## Crystals of three elements: computed maximum atomic spin moment and bulk modulus

The table below gives the maximum atomic spin moment and bulk modulus of 18 crystals of three elements, all calculated with LDA in the unnamed code.

```
crystal       structure  max. spin moment of an atom (μB)  bulk modulus (GPa)
Sc2AlCo          P4/mmm                              0.00               104.1
Sc2GaCo          P4/mmm                              0.00               113.3
CoNiSi     half-Heusler                              0.64               195.3
Mn3Ge2Sn         P6/mmm                              1.80               152.9
Mn3Ge2Pb         P6/mmm                              1.87               149.6
CoNiPt4          P4/mmm                              1.88               279.2
CoNiPt4          P4/nmm                              1.91               277.6
LiCrO2             C2/m                              2.09               147.3
CrAuO2             C2/m                              2.14               196.5
NaCrO2             C2/m                              2.20               144.1
MnGaCo2         Heusler                              2.49               242.5
Cr2Pd5Pt         I4/mmm                              2.51               234.3
Cr2Pd3Pt3          Fmmm                              2.52               257.0
Mn4FeCo3         P4/mmm                              2.55               253.2
FeNiPt2          P4/mmm                              2.99               264.4
MnCo2Sb         Heusler                              3.19               198.7
Mn3ZnS4           Pm-3m                              3.39                93.6
MnZnS2           P4/mmm                              3.51                89.4
```

- Close in maximum atomic spin moment (1.87 μB for Mn3Ge2Pb, 1.88 μB for CoNiPt4 (P4/mmm)), the two differ clearly in bulk modulus: 149.6 GPa and 279.2 GPa.
- I see no clear link between the maximum atomic spin moment and the bulk modulus here.
- The 7 crystals that contain manganese have a mean maximum atomic spin moment of 2.69 μB. For the others the mean is 1.72 μB.